### Computed band gap, volume per atom and density of crystals of four elements

Calculated here with r2SCAN in GPAW: band gap, volume per atom and density of 8 crystals of four elements, one row per crystal. Unlike the other columns, the mean atomic mass was not obtained from the calculations. It follows from the formula.

| crystal | band gap (eV) | mean atomic mass (u) | volume per atom (Å³) | density (g/cm³) |
|---|---|---|---|---|
| CuSiSN (P6_3mc) | 0.000 | 34.42 | 19.6 | 2.9 |
| Mg2Cd2TeS3 (Pmmm) | 0.000 | 62.15 | 21.3 | 4.9 |
| GeSnTeS (P4/mmm) | 0.000 | 87.75 | 26.3 | 5.5 |
| ZrTiSi2Ge2 (F222) | 0.000 | 56.75 | 16.2 | 5.8 |
| V2Mo2Si5Ge3 (Amm2) | 0.000 | 54.34 | 13.7 | 6.6 |
| KLaTa2O6 (Fm-3m) | 0.000 | 63.59 | 13.0 | 8.1 |
| ZrHf3Nb2N6 (P3m1) | 0.000 | 74.71 | 11.4 | 10.9 |
| ZrIr2MoSi2 (Pmc2_1) | 0.000 | 104.63 | 15.0 | 11.5 |

On the whole, volume per atom and density move in opposite directions. Where the volume per atom is larger, the density is mostly lower. Compared with CuSiSN, GeSnTeS has a larger volume per atom, 26.3 Å³ against 19.6 Å³, and nevertheless a higher density, 5.5 g/cm³ against 2.9 g/cm³. Why is GeSnTeS denser than CuSiSN despite the larger volume per atom? Its atoms are heavier on average (87.75 u versus 34.42 u), which outweighs the extra volume in the ratio that defines density.

Whether every crystal listed here can actually be made is not settled by calculations like these, and some are known only on paper.